Below are Poisson's ratio, minimum direct gap, elastic constant C12 and Debye temperature of 11 crystals of space group P4/nmm. All values come from PBE calculations in the unnamed plane-wave code.

```
crystal  Poisson's ratio  minimum direct gap (eV)  C12 (GPa)  elastic Debye temperature (K)
LuHS                0.23                     0.43       57.8                            372
YInN2               0.24                     0.82       57.1                            518
ScInN2              0.24                     0.65       63.4                            601
WO3                 0.24                     0.62      180.8                            489
InAlN2              0.27                     1.58       50.8                            577
SrClF               0.29                     5.95       25.1                            295
CaClF               0.29                     5.68       32.1                            351
LaClO               0.29                     4.07       46.5                            302
NaLaSO              0.31                     3.14       30.0                            297
BaClF               0.31                     5.44       22.6                            233
CaCdPF              0.33                     1.14       28.6                            280
```

Of the crystals listed, SrClF has the largest minimum direct gap (5.95 eV) and LuHS the smallest minimum direct gap (0.43 eV). The minimum direct gap and the elastic constant C12 largely run against each other: a larger minimum direct gap usually comes with a lower elastic constant C12. An exception: the minimum direct gap of LaClO is larger than that of CaCdPF (4.07 eV against 1.14 eV), whereas its elastic constant C12 is higher (46.5 GPa against 28.6 GPa).